# Computed mean nearest-neighbour distance and minimum direct gap for crystals of space group R-3m

We calculated the mean nearest-neighbour distance and minimum direct gap of 19 crystals of space group R-3m with PBE, using VASP 6.6.1, and collected the results in the table below.

| crystal | mean nearest-neighbour distance (Å) | minimum direct gap (eV) |
|---|---|---|
| NaScO2 | 2.23 | 4.640 |
| RbLaCl4 | 2.94 | 4.038 |
| Mg6ZnO7 | 2.13 | 3.330 |
| B6As | 1.79 | 2.636 |
| ZrTiO4 | 2.11 | 1.796 |
| Y3In2N5 | 2.41 | 1.710 |
| Hf2Ti3O10 | 2.08 | 1.586 |
| Sr2NF | 2.64 | 1.569 |
| Sc3Al4InN8 | 2.12 | 1.414 |
| MgGa2N2 | 2.08 | 1.403 |
| Sc4AlN5 | 2.21 | 1.318 |
| NaBiSe2 | 3.00 | 1.273 |
| Sc7GaN8 | 2.24 | 1.103 |
| Mn2SO | 2.33 | 1.097 |
| Na5AuSb2 | 3.02 | 0.845 |
| ScAuF4 | 2.19 | 0.739 |
| TiSn3S8 | 2.53 | 0.595 |
| Li2VCo3O8 | 1.91 | 0.263 |
| Si3Sn | 2.43 | 0.183 |

- There is no obvious link between the minimum direct gap and the mean nearest-neighbour distance here.
- Hf2Ti3O10 and Sr2NF are almost level in minimum direct gap, at 1.586 eV and 1.569 eV. In mean nearest-neighbour distance they are well apart, at 2.08 Å and 2.64 Å.
- The largest minimum direct gap belongs to NaScO2 (4.640 eV), the smallest minimum direct gap to Si3Sn (0.183 eV).